The table below collects the mean nearest-neighbour distance and density for 8 crystals that contain tantalum, computed with PW91 in VASP. Unlike the other columns, the mean atomic mass follows from the formula alone. Measured volumes are usually a little smaller than those from PW91, so its densities are slightly too low.

```
crystal             mean atomic mass (u)  mean nearest-neighbour distance (Å)  density (g/cm³)
YTaO4 (P-4m2)                       55.6                                2.107            7.923
Ta2VN3 (P-6)                        75.8                                2.064           11.567
TaMnAlCo (F-43m)                    80.5                                2.573           10.188
HfTaC2 (P4/mmm)                     95.9                                2.277           13.434
TaAs2 (C2/m)                       110.3                                2.627            9.933
TaTeS (F-43m)                      113.5                                2.599            7.506
TaGe (zinc blende)                 126.8                                2.534            8.399
Ta3W (P4/mmm)                      181.7                                2.826           17.061
```

If we look down the mean nearest-neighbour distance column, Ta3W has the largest mean nearest-neighbour distance, 2.826 Å, while Ta2VN3 has the smallest mean nearest-neighbour distance, 2.064 Å. Most of the time, the crystal with the higher mean atomic mass is also the one with the larger mean nearest-neighbour distance. Take TaGe and TaAs2, though. The mean atomic mass of TaGe is higher, 126.8 u to 110.3 u, but its mean nearest-neighbour distance, at 2.534 Å, is smaller than the 2.627 Å of TaAs2.